Values of volume per atom, density and formation energy calculated for crystals of four elements

For 12 crystals of four elements, the volume per atom, density and formation energy given below were calculated with PBE in SIESTA.

```
crystal              volume per atom (Å³)  density (g/cm³)  formation energy (eV/atom)
ScInSi2O7 (C2/m)                    12.14              4.1                     -2.6485
KLiNb2O6 (R3)                       12.92              4.2                     -2.5993
Li4Mg2SnPb (R-3m)                   19.40              4.3                     -0.3071
Li2HfNiS4 (P2/m)                    17.22              4.6                     -1.1603
Ti2SnN2O (I4mm)                     13.43              5.3                     -1.3255
ZnHg2Te2S (P3m1)                    31.92              6.5                     -0.2424
Hf2Pb2P3Cl3 (P-6m2)                 23.48              6.9                     -0.6468
Hf2Si2PCl (P4mm)                    17.20              7.7                     -0.8530
TaNb2V3N6 (P-6)                     10.65              7.8                     -1.3293
TiNbPb2O6 (P4/mmm)                  13.10              8.3                     -2.3130
Hf2Ti2CN3 (Cm)                      10.98              9.6                     -1.7013
Pd4Ir2SiGe2 (Pm)                    15.40             11.8                     -0.3861
```

The smallest volume per atom, 10.65 Å³, belongs to TaNb2V3N6, and the largest, 31.92 Å³, to ZnHg2Te2S. Crystals with a larger volume per atom tend to have a higher formation energy as well. The trend does not hold for KLiNb2O6 relative to TaNb2V3N6. The volume per atom is larger for KLiNb2O6 (12.92 Å³) than for TaNb2V3N6 (10.65 Å³), while the formation energy is lower for KLiNb2O6 (-2.5993 eV/atom) than for TaNb2V3N6 (-1.3293 eV/atom). Splitting the table into the 3 crystals that contain nitrogen and the rest gives a mean volume per atom of 11.69 Å³ for the first group and 18.09 Å³ for the second.